The layer spacing and minimum direct gap given below were computed for 8 sheets that contain selenium at the PBE+D4 level, with VASP 6.6.1 used for all runs.

```
crystal,form,layer spacing (Å),minimum direct gap (eV)
In2TeSe,2 layers,8.500,0.87
BiSbSe3,"turned 180°, Se over Se",10.523,0.69
Bi2Se2S,"turned 180°, Se over Bi",9.535,0.61
Bi2Se3,"turned 180°, Se over Bi",9.668,0.59
Sb2TeSe2,2 layers,9.589,0.46
Sb2Te2Se,2 layers,9.645,0.39
Bi2Te2Se,3 layers,9.945,0.39
Sb2Se3,3 layers,9.392,0.18
```

Within this table, layer spacing cannot be predicted from minimum direct gap in any evident way. In terms of minimum direct gap, In2TeSe comes out on top with 0.87 eV, and Sb2Se3 at the bottom with 0.18 eV. The 4 crystals that contain antimony have a mean minimum direct gap of 0.43 eV. For the remaining crystals it is 0.61 eV.